**Calculated minimum direct gaps for crystals with the zinc-blende structure**

The following minimum direct gaps of 11 crystals with the zinc-blende structure were calculated with FLEUR at the PBE level. The crystal structures were relaxed beforehand with r2SCAN. Values of mean atomic mass come from the chemical formula rather than from the calculations.

```
crystal  minimum direct gap (eV)  mean atomic mass (u)
AlN                        4.196                 20.49
GaN                        1.773                 41.87
AlAs                       1.987                 50.95
BP                         3.414                 20.89
InP                        0.600                 72.90
GaP                        1.829                 50.35
SiC                        4.548                 20.05
ZnTe                       1.227                 96.49
AlP                        3.252                 28.98
BN                         8.834                 12.41
AlSb                       1.430                 74.37
```

Among these crystals, the largest minimum direct gap belongs to BN and the smallest minimum direct gap to InP. In general, the minimum direct gap is smaller where the mean atomic mass is higher. AlAs and GaN go against this tendency: AlAs has the higher mean atomic mass (50.95 u against 41.87 u), yet its minimum direct gap is larger (1.987 eV against 1.773 eV). The 3 crystals that contain nitrogen have a mean minimum direct gap of 4.934 eV, the others one of 2.286 eV.